## Crystals of space group Pm that contain tin: band gaps

For 9 crystals of space group Pm that contain tin we calculated the band gaps with PBEsol in VASP. The values are set out in the following table. Before these calculations, all structures had been relaxed using PBE. The mean atomic mass is derived from the formula, not from the calculations.

| crystal | mean atomic mass (u) | band gap (eV) |
|---|---|---|
| Si2GeSnO8 | 31.29 | 1.960 |
| Si7SnC8 | 25.71 | 1.395 |
| Ge5SnN8 | 42.42 | 1.283 |
| WSnO5 | 54.65 | 0.512 |
| Ge3Sn3N8 | 49.01 | 0.490 |
| Fe3Mo3GeSn | 80.84 | 0.000 |
| In3CuAu2PdSn | 128.38 | 0.000 |
| GeSn3C2 | 75.46 | 0.000 |
| Ni2Ru2Si2GeSn | 70.88 | 0.000 |

For the 3 entries that contain silicon, the mean band gap is 1.118 eV. The remaining entries have a mean of 0.381 eV. A larger band gap tends to go with a lower mean atomic mass, although not in every case. Compare Si2GeSnO8 with Si7SnC8: band gap 1.960 eV against 1.395 eV, mean atomic mass 31.29 u against 25.71 u. Here the larger band gap comes with a higher mean atomic mass, contrary to the tendency.